## Computed volume per atom, density, lattice parameter c and formation energy of crystals of space group Pmm2 that contain sulfur

For 18 crystals of space group Pmm2 that contain sulfur, the volume per atom, density, lattice parameter c and formation energy listed in the table are results of calculations carried out with GPAW 26.7.0 at the PBE+D3(BJ) level.

| crystal | volume per atom (Å³) | density (g/cm³) | c (Å) | formation energy (eV/atom) |
|---|---|---|---|---|
| NbW3S8 | 17.6 | 7.09 | 5.5306 | −1.015 |
| NbReSn2S8 | 20.2 | 5.29 | 6.1851 | −0.486 |
| NbReWMoS8 | 17.2 | 6.57 | 5.5051 | −0.918 |
| TaNbW2S8 | 18.1 | 6.88 | 5.6077 | −1.061 |
| VWMo2S8 | 17.0 | 5.56 | 5.4631 | −0.995 |
| HfW2SnS8 | 19.8 | 6.45 | 6.0111 | −0.760 |
| WMo3S8 | 17.3 | 5.83 | 5.4557 | −1.006 |
| Re3SnSe4S4 | 19.7 | 7.86 | 6.1951 | −0.268 |
| W3SnSe4S4 | 20.1 | 7.68 | 5.9668 | −0.474 |
| TaW3S8 | 17.7 | 7.75 | 5.5340 | −1.012 |
| ReMo3S8 | 17.1 | 5.90 | 5.4493 | −0.870 |
| NbSnSe2S2 | 21.9 | 5.47 | 6.8410 | −0.553 |
| NbVReWS8 | 17.0 | 6.26 | 5.4880 | −0.907 |
| V2WMoS8 | 16.8 | 5.24 | 5.4601 | −0.979 |
| Ta2ReWS8 | 17.8 | 7.67 | 5.5598 | −1.047 |
| W2SeS3 | 18.0 | 8.34 | 5.5095 | −0.860 |
| TiVWMoS8 | 17.3 | 5.09 | 5.5486 | −1.022 |
| ZrMo3S8 | 18.1 | 4.86 | 5.6338 | −1.061 |

The data suggest that the volume per atom is generally larger in crystals whose lattice parameter c is larger. A counterexample is provided by NbVReWS8, whose lattice parameter c is larger than that of WMo3S8 (5.4880 Å against 5.4557 Å) while its volume per atom is smaller (17.0 Å³ against 17.3 Å³). ReMo3S8 has the smallest lattice parameter c in the table, 5.4493 Å, whereas that of NbSnSe2S2, 6.8410 Å, is the largest.